## Crystals of four elements: refractive index at 589 nm, effective hole mass, mean nearest-neighbour distance and density

The table below lists the refractive index at 589 nm, effective hole mass, mean nearest-neighbour distance and density of 10 crystals of four elements, all calculated with r2SCAN in VASP 6.6.1.

```
crystal,structure,refractive index at 589 nm,hole mass (mₑ),mean nearest-neighbour distance (Å),density (g/cm³)
ZrTiPb2O6,P4/mmm,2.771,0.5,2.15,8.1
Ti2SnPbO6,I4mm,2.711,0.6,1.97,6.5
AlGa4In3N8,Pm,2.536,0.4,1.97,6.2
Ba2ZrTiO6,P4/mmm,2.404,1.3,2.19,6.1
AlGaAg2Se4,I-4,2.942,0.4,2.47,5.3
ScAg2SbS4,P2/m,3.931,0.2,2.68,5.2
AlGa2Ag3S6,P31c,3.297,0.6,2.42,5.1
MgSn2SeS2,I4/mmm,4.517,0.2,2.67,4.7
ZnBeSi2As4,I-42m,3.634,0.2,2.30,4.4
CaMg2PN,P4/mmm,3.197,0.2,2.32,2.7
```

The refractive index at 589 nm spans from 2.404 for Ba2ZrTiO6 up to 4.517 for MgSn2SeS2. There is a general tendency for the refractive index at 589 nm to be higher where the mean nearest-neighbour distance is larger, with some exceptions. This does not hold for AlGaAg2Se4 and ZnBeSi2As4: the mean nearest-neighbour distance of AlGaAg2Se4 is larger (2.47 Å compared with 2.30 Å), but its refractive index at 589 nm is lower, 2.942 against 3.634. Ba2ZrTiO6 and Ti2SnPbO6 also go against the trend: Ba2ZrTiO6 has the larger mean nearest-neighbour distance (2.19 Å against 1.97 Å), yet its refractive index at 589 nm is lower, at 2.404 compared with 2.711 for Ti2SnPbO6. Averaged over the 3 entries that contain sulfur, the refractive index at 589 nm is 3.915, while the remaining crystals average 2.885.